For 17 crystals that contain magnesium, I calculated the net spin moment per atom and band gap with r2SCAN in GPAW. The results are in the table below.

| crystal | structure | net moment per atom (μB) | band gap (eV) |
|---|---|---|---|
| MgCoPI | Pmm2 | 0.61 | 0.00 |
| Mg3CoF8 | C2/m | 0.25 | 1.85 |
| Mg2FeCl6 | Fm-3m | 0.47 | 0.00 |
| MgMn | CsCl type | 0.00 | 0.00 |
| MgCr4CoO8 | F-43m | 1.07 | 1.76 |
| MgCr2O4 | I4_1/amd | 0.00 | 2.56 |
| CaMgMn3O8 | Cm | 0.69 | 1.98 |
| Mg3FeO4 | Pm-3m | 0.50 | 0.00 |
| MgV2ZnF10 | C2 | 0.29 | 1.06 |
| MgNi2O4 | spinel | 0.29 | 0.00 |
| Mg2FeF6 | Fm-3m | 0.49 | 0.00 |
| MgFe4NiO8 | R3m | 1.57 | 0.74 |
| Mg2FeBr6 | Fm-3m | 0.47 | 0.00 |
| MgCoO2 | R-3m | 0.75 | 0.83 |
| MgCdCu2O4 | Pm | 0.25 | 0.00 |
| MgMn4S6 | R-3 | 0.17 | 0.00 |
| MgVN2 | P6_3/mmc | 0.23 | 0.00 |

In this table, the band gap and the net spin moment per atom do not appear to be related in any clear way.